I ran 13 crystals that contain osmium through UPET 0.3.1 at the PET-OMat-S level. The table gives their Poisson's ratio, elastic constant C12, volume per atom and Debye temperature.

| crystal | Poisson's ratio | C12 (GPa) | volume per atom (Å³) | elastic Debye temperature (K) |
|---|---|---|---|---|
| NbOs2 (cubic Laves) | 0.36 | 258.49 | 16.264 | 318.18 |
| ThOs2 (cubic Laves) | 0.46 | 197.81 | 19.259 | 131.44 |
| LaOs3Si2 (P6/mmm) | 0.34 | 167.15 | 17.088 | 317.47 |
| MgOsO3 (R-3) | 0.34 | 156.97 | 10.815 | 419.66 |
| MnGaPtOs (R3m) | 0.34 | 153.45 | 14.357 | 303.08 |
| Al2RhOs (Heusler) | 0.26 | 134.26 | 13.621 | 469.13 |
| LiAgOs2O6 (R32) | 0.32 | 126.23 | 11.005 | 422.94 |
| VOsSb (half-Heusler) | 0.42 | 118.51 | 18.785 | 194.21 |
| K2OsMoO6 (P4/mmm) | 0.25 | 94.37 | 12.278 | 590.78 |
| Sr2FeOsO6 (Fm-3m) | 0.27 | 92.06 | 12.532 | 480.67 |
| Mg4OsN4 (P-43m) | 0.28 | 77.57 | 12.734 | 516.63 |
| Mn6PtOsN2 (P4/mmm) | 0.25 | 41.88 | 11.526 | 395.59 |
| RbOs2S6 (Fd-3m) | 0.28 | 38.35 | 24.953 | 279.20 |

Debye temperature and Poisson's ratio tend to go opposite ways. Where the Debye temperature is higher, the Poisson's ratio is usually lower. Mg4OsN4 and Mn6PtOsN2 go against this. Mg4OsN4 has the higher Debye temperature of the two (516.63 K against 395.59 K), but its Poisson's ratio is higher: 0.28 against 0.25. Calculations like these cannot show that every crystal here can be made. Some of them are only known on paper.